Films with (11-20) faces: maximum atomic spin moment, ionisation energy and electron affinity

For 7 films with (11-20) faces I calculated the maximum atomic spin moment, ionisation energy and electron affinity with r2SCAN, using the unnamed plane-wave code, and collected the results in the table below.

```
crystal	crystal structure	film	max. spin moment of an atom (μB)	ionisation energy (eV)	electron affinity (eV)
MnNiF6(11-20)	R-3	9.9 Å	2.8	8.278	8.2
Mn2ZnO6(11-20)	P-31m	9.6 Å	2.5	6.957	6.9
CoAs2O6(11-20)	P-31m	9.6 Å	2.7	6.743	5.4
NaCrS2(11-20)	R-3m	7.1 Å	2.8	4.577	4.0
MnZn4Se5(11-20)	R3m	4.1 Å	4.3	5.673	3.6
CsCrS2(11-20)	R-3m	5.5 Å	2.9	3.102	2.7
LaGdO3(11-20)	–	7 Å, La at the surface	6.9	3.735	0.8
```

The maximum atomic spin moment ranges from 2.5 μB for Mn2ZnO6(11-20) up to 6.9 μB for LaGdO3(11-20). There is a general tendency for the maximum atomic spin moment to be smaller when the electron affinity is larger, but it is a tendency, not a strict rule. For MnNiF6(11-20) and CoAs2O6(11-20), the electron affinity is 8.2 eV and 5.4 eV, and the maximum atomic spin moment is 2.8 μB and 2.7 μB. Here the crystal with the larger electron affinity has the larger maximum atomic spin moment, against the tendency.